Results for crystals that contain gallium: bulk modulus and estimated Vickers hardness

The table lists the bulk modulus and estimated Vickers hardness of 15 crystals that contain gallium, calculated with PBEsol in the unnamed code.

| crystal | structure | bulk modulus (GPa) | estimated Vickers hardness (GPa) |
|---|---|---|---|
| Ga2InSb3 | C222 | 47.87 | 3.87 |
| Ga2InSb3 | I-4m2 | 48.04 | 3.90 |
| AlGa2InSb4 | Amm2 | 49.05 | 4.02 |
| AlGa2Sb3 | I-4m2 | 52.47 | 4.62 |
| AlGa2Sb2As | C222_1 | 57.50 | 5.07 |
| Al4Ga2Sb3As2P | Pm | 62.01 | 5.26 |
| AlGaIn2As4 | Cm | 62.66 | 4.97 |
| Al2Ga4Sb3P3 | P3m1 | 62.83 | 5.41 |
| AlGaSbP | Pmm2 | 66.06 | 5.62 |
| GaIn2AsP2 | Cc | 67.72 | 5.36 |
| Al4GaAs5 | R3m | 71.65 | 6.07 |
| Ga3B2P5 | R3m | 104.96 | 10.47 |
| Al2Ga4P3N3 | P3m1 | 116.54 | 9.38 |
| GaIn5N6 | P31m | 142.66 | 9.04 |
| AlGa3PN3 | Cm | 147.81 | 12.19 |

Where the bulk modulus is higher, the estimated Vickers hardness is mostly higher too. An exception is GaIn5N6. With a higher bulk modulus than Ga3B2P5 (142.66 GPa and 104.96 GPa), it has the lower estimated Vickers hardness (9.04 GPa and 10.47 GPa).